Below are the mean nearest-neighbour distance, shear modulus and formation energy of 14 crystals of 5 elements. All values were calculated with SevenNet-l3i5 using SevenNet 0.13.0.

\begin{tabular}{lrrrr}
\hline
crystal & structure & mean nearest-neighbour distance (Å) & shear modulus (GPa) & formation energy (eV/atom) \\
\hline
Na4Zn4Sb2AsP & I4mm & 2.7664 & 11.2 & -0.3560 \\
Na6Te2ClO8F & Fm-3m & 2.0927 & 13.9 & -1.5729 \\
CdCu2SiSe2S2 & Fmm2 & 2.2974 & 21.7 & -0.4491 \\
Al2GaInTe3Se & Immm & 2.8479 & 25.5 & -0.2261 \\
NaLiSc4Au2O8 & P-1 & 2.0345 & 32.2 & -2.5263 \\
ScZr3HfAlN2 & P3m1 & 2.4644 & 49.6 & -1.0374 \\
LaYTaNbO8 & P2 & 2.0080 & 56.8 & -3.1623 \\
ScZn2Al2InO8 & Pm & 1.9553 & 61.8 & -2.3800 \\
YScGaInN4 & P2/m & 2.2967 & 66.8 & -0.7952 \\
Al8CoRh2IrRu4 & Cmmm & 2.5827 & 70.5 & -0.8464 \\
Zn2Al2GaInO8 & C2/m & 1.9733 & 77.5 & -2.0954 \\
Ti2TaMoCN3 & P3m1 & 2.1784 & 91.4 & -0.8891 \\
BaSrHfTiO6 & P4/nmm & 2.1765 & 99.1 & -3.2274 \\
ZrHfTa4Nb6N12 & Cm & 2.1979 & 145.4 & -1.1990 \\
\hline
\end{tabular}

- Formation energy ranges from -3.2274 eV/atom for BaSrHfTiO6 to -0.2261 eV/atom for Al2GaInTe3Se.
- Where the mean nearest-neighbour distance is larger, the formation energy tends to be higher too.
- One exception is BaSrHfTiO6: its mean nearest-neighbour distance is larger than that of Zn2Al2GaInO8 (2.1765 Å against 1.9733 Å), yet its formation energy is lower (-3.2274 eV/atom against -2.0954 eV/atom).
- A mean formation energy of -2.4941 eV/atom is found for the 6 crystals that contain oxygen, against -0.7248 eV/atom for the others.